This section collects the surface energy and mean nearest-neighbour distance of 8 films with (0001) faces. Every value was obtained from SevenNet-0 calculations carried out in SevenNet 0.13.0.

| crystal | crystal structure | film | surface energy (J/m²) | mean nearest-neighbour distance (Å) |
|---|---|---|---|---|
| Y(0001) | hcp | 11.1 Å | 0.5 | 3.548 |
| CrSi2(0001) | P6_222 | 10.5 Å | 1.5 | 2.425 |
| LaCl3(0001) | P6_3/m | 6.6 Å | 0.4 | 2.806 |
| Al3Pd2(0001) | P-3m1 | 20.9 Å | 1.2 | 2.547 |
| ScCd3(0001) | P6_3/mmc | 9.8 Å | 0.7 | 3.073 |
| Na(0001) | hcp | 12.4 Å | 0.1 | 3.706 |
| Cd(0001) | hcp | 7.9 Å | 0.3 | 3.037 |
| Nb3S4(0001) | P6_3/m | 6.7 Å | 0.8 | 2.425 |

The surface energy ranges from 0.1 J/m² for Na(0001) to 1.5 J/m² for CrSi2(0001). The surface energy and the mean nearest-neighbour distance broadly move in opposite directions. Where the surface energy is higher, the mean nearest-neighbour distance is usually smaller. Comparing Y(0001) with Cd(0001) shows a departure from the tendency: Y(0001) has the higher surface energy (0.5 J/m² versus 0.3 J/m²) but the larger mean nearest-neighbour distance (3.548 Å versus 3.037 Å).